# Data on point defects in crystals that contain carbon: distance to the site's neighbours, density of states near the Fermi level and change in volume per atom

Listed here are 10 point defects in crystals that contain carbon with their distance to the site's neighbours, density of states near the Fermi level and change in volume per atom, all calculated with r2SCAN using the unnamed plane-wave code.

```
crystal,crystal structure,defect,mean distance to neighbours (Å),DOS within 0.4 eV of the Fermi level (states/eV per atom),change in volume (%)
Ge3C,P2/m,25% P,1.837,0.195,6.55
Nb2Si3C5,P3m1,"Ge-doped, cell of 40 atoms",2.394,0.321,2.70
Ti3CN2,P-3m1,12.5% B,2.156,0.300,1.41
Hf2Ta3NbC6,Pm,"F-doped, cell of 24 atoms",2.441,0.271,1.34
TaNbC2,Cm,"Zr-doped, cell of 24 atoms",2.291,0.321,1.15
Nb2CN,Pm,25% B,2.269,0.326,1.03
Zr5Si2C3,R-3m,"As-doped, cell of 30 atoms",2.831,0.342,0.13
Si2Ge9C,P3m1,"P-doped, cell of 36 atoms",2.389,0.138,-0.02
ThNi2B2C,I4/mmm,"Co-doped, cell of 30 atoms",2.066,0.495,-0.20
Ta5NbC3,Cm,10% V,2.090,0.289,-1.57
```

- Judged from this table, distance to the site's neighbours and density of states near the Fermi level are not related in any obvious manner.
- Averaged over the 3 crystals that contain silicon, the distance to the site's neighbours is 2.538 Å. For the others the mean is 2.164 Å.
- With distances to the site's neighbours of 2.066 Å and 2.090 Å, Co-doped ThNi2B2C and Ta5NbC3 with 10% V are hardly distinguishable by distance to the site's neighbours, yet the density of states near the Fermi level is 0.495 states/eV per atom for the one and 0.289 states/eV per atom for the other.